The table below lists density and volume per atom for 12 crystals of space group P-6m2. All values were calculated with PBEsol in GPAW 26.7.0.

\begin{tabular}{lrr}
\hline
crystal & density (g/cm³) & volume per atom (Å³) \\
\hline
Sc2AlAs3 & 4.79 & 19.7 \\
Sc2GaInSe6 & 4.93 & 25.2 \\
CaGa5 & 5.23 & 20.6 \\
ZrTiN2 & 6.58 & 10.5 \\
TaV2C3 & 7.78 & 11.3 \\
Al3Cu12Sn & 7.95 & 12.6 \\
Fe4Sb2TeSe & 8.58 & 16.3 \\
Cu7Rh & 8.77 & 13.0 \\
RuMo3N4 & 9.37 & 9.9 \\
RuMoCN & 9.40 & 9.9 \\
TaNb2CN2 & 10.41 & 10.8 \\
W3Mo5N8 & 12.03 & 9.9 \\
\hline
\end{tabular}

The trend is negative. Crystals whose density is higher usually show a smaller volume per atom. The trend fails for Cu7Rh and ZrTiN2. Of the two, Cu7Rh has the higher density, at 8.77 g/cm³ against 6.58 g/cm³. Yet its volume per atom of 13.0 Å³ is larger than the 10.5 Å³ of ZrTiN2. Cu7Rh has the larger volume per atom but is still the denser of the two. Its atoms are heavier on average: 68 u against 42 u for ZrTiN2. Density is mean atomic mass over volume per atom, so this accounts for the difference. Fe4Sb2TeSe and TaV2C3 are another exception. Fe4Sb2TeSe has the higher density (8.58 g/cm³ against 7.78 g/cm³), but its volume per atom is larger (16.3 Å³ against 11.3 Å³). Why is Fe4Sb2TeSe denser than TaV2C3 despite more volume per atom? The mean atomic mass is higher: 84 u for Fe4Sb2TeSe, 53 u for TaV2C3. Since density is mass per atom over volume per atom, the heavier atoms outweigh the extra volume. Grouped by whether they contain nitrogen: mean volume per atom is 10.2 Å³ for the 5 that do and 17.0 Å³ for those that do not.